Calculations with EAM in LAMMPS supplied the elastic constant C33, elastic constant C13 and volume per atom shown for the 11 crystals that contain titanium in this table. Unlike the other columns, the mean atomic mass comes from the formula alone and not from the calculations.

| crystal | structure | mean atomic mass (u) | C33 (GPa) | C13 (GPa) | volume per atom (Å³) |
|---|---|---|---|---|---|
| Ti4W5 | P-3m1 | 123 | 388 | 137.3 | 16.582 |
| TiTaW2Mo4 | P4/mmm | 123 | 385 | 185.2 | 16.232 |
| TiTaMo6 | P4/mmm | 101 | 370 | 162.9 | 16.039 |
| TiW2 | I4/mmm | 139 | 305 | 161.9 | 16.354 |
| TiAgPt2 | P4/mmm | 136 | 225 | 169.1 | 15.752 |
| TiTaCu2 | P-6m2 | 89 | 206 | 55.1 | 14.660 |
| TiTaAg2 | P-6m2 | 111 | 198 | 69.0 | 17.735 |
| TiFePd6 | P4/mmm | 93 | 194 | 152.3 | 14.837 |
| TiAlAg | P3m1 | 61 | 123 | 58.2 | 17.399 |
| TiAg3 | P4/mmm | 93 | 118 | 89.9 | 17.392 |
| Ti2AlCu | P4/mmm | 47 | 95 | 79.1 | 16.032 |

There is a broad tendency for the mean atomic mass to follow the elastic constant C33, so that a higher elastic constant C33 mostly comes with a higher mean atomic mass. Among the crystals that break the pattern are Ti4W5 and TiW2, where a higher elastic constant C33 for Ti4W5 (388 GPa against 305 GPa) goes with a lower mean atomic mass (123 u against 139 u).

The same pattern is broken again by TiTaMo6 and TiAgPt2. Here TiTaMo6 shows the higher elastic constant C33 (370 GPa, while TiAgPt2 has 225 GPa), and still the mean atomic mass of TiTaMo6, 101 u, is lower than the 136 u of TiAgPt2. A mean elastic constant C33 of 359 GPa is found for the 3 crystals that contain tungsten, compared with 191 GPa for all other entries.